# Computed maximum atomic spin moment and maximum gap near the Fermi level for point defects in crystals that contain cadmium

For 7 point defects in crystals that contain cadmium, the maximum atomic spin moment and maximum gap near the Fermi level given below were obtained from r2SCAN+D4 calculations carried out in the unnamed code.

| crystal | crystal structure | defect | max. spin moment of an atom (μB) | max. gap near the Fermi level (eV) |
|---|---|---|---|---|
| CdHClO | P6_3mc | P-doped, cell of 32 atoms | 0.07 | 1.83 |
| CdCuAgSiTe4 | I-4 | Bi-doped, cell of 40 atoms | 0.09 | 0.58 |
| CdSbS2Br | C2/m | Sb vacancy, cell of 29 atoms | 0.10 | 1.46 |
| MgCdS2 | P3m1 | Cd vacancy, cell of 35 atoms | 0.27 | 2.41 |
| MgZnCdO3 | P3m1 | Cd vacancy, cell of 23 atoms | 0.27 | 2.05 |
| MgCd5S6 | P3m1 | Cd vacancy (site 3 of 5), cell of 47 atoms | 0.36 | 1.65 |
| MgZn3Cd2O6 | Cm | Cd vacancy (site 1 of 2), cell of 35 atoms | 0.37 | 1.01 |

The largest maximum atomic spin moment in the table belongs to the Cd vacancy in MgZn3Cd2O6 (0.37 μB), the smallest maximum atomic spin moment to P-doped CdHClO (0.07 μB). No clear relation between maximum gap near the Fermi level and maximum atomic spin moment is apparent in this table. The mean maximum atomic spin moment is 0.32 μB for the 4 crystals that contain magnesium and 0.09 μB for all other crystals in the table.